For 11 crystals of space group I-4m2, the Debye temperature and Young's modulus were calculated with PET-MAD-S 1.6, using UPET 0.3.1, and the results are collected in the following table.

<table>
<tr><th>crystal</th><th>elastic Debye temperature (K)</th><th>Young's modulus (GPa)</th></tr>
<tr><td>Si4GeC5</td><td>996.5</td><td>400</td></tr>
<tr><td>SiGe</td><td>414.9</td><td>118</td></tr>
<tr><td>Ge4C</td><td>408.2</td><td>147</td></tr>
<tr><td>Al5As4P</td><td>405.5</td><td>103</td></tr>
<tr><td>Al8Sb4AsP3</td><td>351.1</td><td>88</td></tr>
<tr><td>Al3SbAs2</td><td>339.1</td><td>88</td></tr>
<tr><td>AlIn2As2P</td><td>288.9</td><td>80</td></tr>
<tr><td>MgZn4Te3Se2</td><td>239.2</td><td>61</td></tr>
<tr><td>LaSiGe</td><td>229.5</td><td>60</td></tr>
<tr><td>MgHg4Se5</td><td>150.0</td><td>36</td></tr>
<tr><td>Hg5TeS4</td><td>146.3</td><td>36</td></tr>
</table>

If the crystals that contain silicon are taken separately, 3 in number, their mean Young's modulus is found to be 193 GPa, compared with 80 GPa for the remainder. On the whole, a higher Debye temperature is accompanied by a higher Young's modulus, though some exceptions occur. Exceptions do occur. For SiGe, a Debye temperature of 414.9 K is found together with a Young's modulus of 118 GPa, and for Ge4C, a Debye temperature of 408.2 K together with a Young's modulus of 147 GPa. Thus SiGe has the higher Debye temperature, but its Young's modulus is lower.